Calculated elastic constant C44, mean nearest-neighbour distance and bulk modulus of crystals of three elements

Using SIESTA with LDA, elastic constant C44, mean nearest-neighbour distance and bulk modulus were computed for 12 crystals of three elements, and these values make up the table below.

```
crystal  structure  C44 (GPa)  mean nearest-neighbour distance (Å)  bulk modulus (GPa)
AlRu2W     Heusler      130.2                                2.616              295.04
SiSnC2         R3m      105.2                                1.947              171.12
InAlN2        P3m1       62.1                                1.942              163.78
ZrSiC2       P-6m2       76.2                                2.012              158.43
CdCoO2       P-4m2        9.2                                1.979              130.94
MgAuP        P-62m        7.1                                2.571              109.78
PtSeS         P3m1       55.9                                2.448               81.70
Li2CuSb      F-43m       73.4                                2.683               66.76
Cd5Se4S        R3m       13.5                                2.577               62.16
Li2CuPb      F-43m       54.9                                2.725               59.53
NaAuSe    P6_3/mmc       10.9                                2.762               48.94
Li2CdPb    Heusler       43.0                                2.868               45.95
```

Bulk modulus and mean nearest-neighbour distance tend to move in opposite directions here, a higher bulk modulus mostly coming with a smaller mean nearest-neighbour distance. Compare AlRu2W with CdCoO2. With 295.04 GPa against 130.94 GPa, AlRu2W has the higher bulk modulus, and still its mean nearest-neighbour distance is larger: 2.616 Å against 1.979 Å. At the top of the range stands AlRu2W, with a bulk modulus of 295.04 GPa. At the bottom stands Li2CdPb, with 45.95 GPa.